This table holds calculated volume per atom and density for 14 crystals that contain strontium. The method was PBE, and the program VASP 6.6.1. The mean atomic mass in the table is not a result of the calculations. It follows directly from the chemical formula. As a rule, PBE gives somewhat large volumes and hence somewhat low densities.

| crystal | volume per atom (Å³) | density (g/cm³) | mean atomic mass (u) |
|---|---|---|---|
| SrP10 (Fm-3m) | 23.2 | 2.6 | 36 |
| Sr2AlPtC6N6 (Fm-3m) | 19.7 | 2.9 | 35 |
| Sr2Y (P6/mmm) | 43.4 | 3.4 | 88 |
| SrTi2O4 (F-43m) | 16.2 | 3.6 | 35 |
| Sr2P (P4/nmm) | 31.2 | 3.7 | 69 |
| Sr3N (I4/mmm) | 30.3 | 3.8 | 69 |
| BaSr2O2 (I4/mmm) | 28.5 | 4.0 | 69 |
| Sr2Ru (CdI2 type) | 34.5 | 4.4 | 92 |
| Sr3CuOs (Pm-3m) | 35.1 | 4.9 | 103 |
| Sr3Pt (I4/mmm) | 34.0 | 5.6 | 114 |
| Sr4Ta2O (P4mm) | 30.1 | 5.7 | 104 |
| SrSn3Te4 (I4/mmm) | 34.4 | 5.8 | 119 |
| SrRuN2 (P4/mmm) | 14.9 | 6.0 | 54 |
| SrHfSn3 (cubic perovskite) | 34.1 | 6.1 | 124 |

The volume per atom ranges from 14.9 Å³ for SrRuN2 to 43.4 Å³ for Sr2Y. In general, the volume per atom is larger where the mean atomic mass is higher.

Sr3Pt and Sr2Y do not follow the tendency. The mean atomic mass is 114 u for Sr3Pt and 88 u for Sr2Y, so higher for Sr3Pt, while the volume per atom of Sr3Pt (34.0 Å³) is smaller than that of Sr2Y (43.4 Å³). Another exception is found for SrHfSn3 and Sr3CuOs. Although SrHfSn3 has the higher mean atomic mass (124 u, against 103 u for Sr3CuOs), its volume per atom of 34.1 Å³ is smaller than that of Sr3CuOs, which is 35.1 Å³. The mean volume per atom is 21.6 Å³ among the 3 crystals that contain nitrogen and 31.3 Å³ among the remainder.